### Maximum gap near the Fermi level and change in volume per atom of point defects in crystals that contain boron

The maximum gap near the Fermi level and change in volume per atom shown here for 20 point defects in crystals that contain boron are calculated values. VASP was used, with PBEsol as the method.

| crystal | crystal structure | defect | max. gap near the Fermi level (eV) | change in volume (%) |
|---|---|---|---|---|
| Al2BAs3 | P3m1 | Te-doped, cell of 24 atoms | 0.397 | 2.12 |
| KBe2BO3F2 | R32 | Cl-doped, cell of 36 atoms | 5.732 | 5.14 |
| B6P | R-3m | Si-doped, cell of 28 atoms | 2.344 | 1.37 |
| AlBN2 | C222 | 12.5% Si, +3% biaxial strain in the (110) plane | 2.461 | 1.85 |
| In2B3N5 | Imm2 | 20% C | 0.964 | 1.40 |
| Mg3BN3 | P6_3/mmc | Pb-doped, cell of 42 atoms | 1.132 | 2.71 |
| AlB2Sb3 | Imm2 | Zn-doped, cell of 30 atoms | 0.233 | 2.37 |
| GaBO3 | R-3c | Zn-doped, cell of 40 atoms | 4.091 | 1.06 |
| CaB2H8 | P4_2/m | 12.5% Zn | 1.984 | 6.01 |
| LuScB2S6 | R-3 | Pb-doped, cell of 40 atoms | 1.438 | 1.28 |
| GaB4P5 | Cm | Si-doped, cell of 30 atoms | 0.529 | 2.99 |
| GaBP2 | P3m1 | Si-doped, cell of 36 atoms | 0.412 | -0.76 |
| BN | wurtzite | C-doped, cell of 36 atoms | 4.473 | 0.80 |
| BaGaBH2O3 | P6_3/m | 25% Ge | 1.484 | 3.90 |
| AlB2N3 | I-4m2 | Ge-doped, cell of 30 atoms | 2.924 | 0.61 |
| B6AsP5 | Cm | Si-doped, cell of 36 atoms | 0.965 | 0.40 |
| SrB4S7 | Pmn2_1 | 7.14% As | 1.154 | 1.17 |
| B6P5N | Cm | Ge-doped, cell of 48 atoms | 0.918 | 2.44 |
| CsBC7 | Amm2 | 14.3% P | 0.309 | 12.71 |
| Al2GaB2N5 | Cm | 25% Mg | 2.854 | 1.63 |

No clear relation between change in volume per atom and maximum gap near the Fermi level is seen in this table. Among the listed crystals, the change in volume per atom is largest for CsBC7 with 14.3% P, at 12.71 %, and smallest for Si-doped GaBP2, at -0.76 %.